### Calculated values of elastic constant C33, effective hole mass and transverse speed of sound for crystals that contain gallium

We calculated the elastic constant C33, effective hole mass and transverse speed of sound of 16 crystals that contain gallium with PBEsol, running VASP 6.6.1, and the values are set out in the table below.

\begin{tabular}{lrrrr}
\hline
crystal & structure & C33 (GPa) & hole mass (mₑ) & transverse speed of sound (km/s) \\
\hline
ScAlGaN3 & I4mm & 374 & 0.312 & 5.5 \\
GaInN2 & P3m1 & 309 & 0.140 & 3.3 \\
Sc2AlGaO6 & P-6m2 & 296 & 1.129 & 4.6 \\
ScAlGa2O6 & R-3 & 276 & 2.371 & 4.5 \\
AlGa4N5 & I-4 & 274 & 0.432 & 4.4 \\
Al5GaP2N4 & P31m & 269 & 0.589 & 4.7 \\
GaInN2 & I-42d & 206 & 0.165 & 3.4 \\
AlGaS3 & R3c & 171 & 0.598 & 3.5 \\
Al2GaIn3P6 & P3m1 & 148 & 0.252 & 3.1 \\
Ga3In3AsP5 & P3m1 & 144 & 0.137 & 2.9 \\
GaIn5P6 & P3m1 & 140 & 0.131 & 2.7 \\
AlGa4As4P & I-4m2 & 114 & 0.133 & 3.0 \\
Al2GaSb2As & I-4m2 & 86 & 0.110 & 2.7 \\
Al3GaSb4 & I-42m & 81 & 0.139 & 2.5 \\
ZnGa2S4 & I-4 & 78 & 0.435 & 2.8 \\
SrGaSnH & P3m1 & 54 & 0.070 & 2.5 \\
\hline
\end{tabular}

In most cases, a crystal with a higher elastic constant C33 than another also had a higher transverse speed of sound. One exception was GaInN2 (P3m1): its elastic constant C33 was higher than that of Al5GaP2N4 (309 GPa against 269 GPa), yet its transverse speed of sound, 3.3 km/s, was lower than the 4.7 km/s of Al5GaP2N4. Of all the crystals listed, ScAlGaN3 had the highest elastic constant C33 and SrGaSnH the lowest.